Below are PBEsol results for 10 point defects in crystals that contain silicon. The calculations were run in GPAW 26.7.0 and give the change in volume per atom and distance to the site's neighbours of each crystal.

| crystal | crystal structure | defect | change in volume (%) | mean distance to neighbours (Å) |
|---|---|---|---|---|
| Si5Ge3 | P-43m | 20% In | 7.879 | 2.533 |
| Si3Ge3N8 | Pm | In-doped, cell of 28 atoms | 4.731 | 2.014 |
| WSiC2 | P6_3mc | Ga-doped, cell of 32 atoms | 1.330 | 2.040 |
| HfPdSi | Pnma | 25% As | 1.184 | 2.688 |
| Si2Ge3Sn | C222 | Bi-doped, cell of 24 atoms | 4.230 | 2.731 |
| SiGe | I-4m2 | In-doped, cell of 30 atoms | 1.815 | 2.560 |
| Ta2NbSi6 | C222 | 16.7% Al | 2.062 | 2.865 |
| Si3Ge | Amm2 | Sb-doped, +0.75% biaxial strain in the (11-20) plane, cell of 32 atoms | 0.577 | 2.569 |
| NiSi2 | I4/mmm | 12.5% Au, −0.75% biaxial strain in the (001) plane | 3.999 | 2.504 |
| SiC | Cmc2_1 | 6.25% N, −1% biaxial strain in the (10-10) plane | 0.038 | 1.910 |

Of all crystals listed, Ta2NbSi6 with 16.7% Al has the largest distance to the site's neighbours (2.865 Å). SiC with 6.25% N has the smallest distance to the site's neighbours (1.910 Å). Knowing the change in volume per atom of a crystal in this table does not help predict its distance to the site's neighbours.